# The band gaps of crystals of space group P4_2/mnm

We calculated the band gaps of 8 crystals of space group P4_2/mnm with LDA in GPAW, and the results are listed below. The structures used here come from an earlier relaxation with HSE06. Unlike the other columns, the mean atomic mass needs no calculation: it comes straight from the formula. With LDA, calculated band gaps tend to come out smaller than the measured values.

```
crystal  mean atomic mass (u)  band gap (eV)
BeO                        13          7.200
MgC2                       16          2.454
BeS                        21          4.518
MgS                        28          3.050
ZnS                        49          1.972
MgSe                       52          2.373
CdS                        72          0.981
MgTe                       76          2.200
```

On the whole, crystals with a larger band gap have a lower mean atomic mass, though not every pair follows this. BeS goes against this: its band gap is larger than that of MgC2 (4.518 eV against 2.454 eV), yet its mean atomic mass is higher (21 u against 16 u). Looking down the band gap column, the largest value belongs to BeO (7.200 eV) and the smallest to CdS (0.981 eV). The series MgS 3.050 eV, MgSe 2.373 eV, MgTe 2.200 eV changes only one element, each time to the next one down the group, and the band gap goes down every time.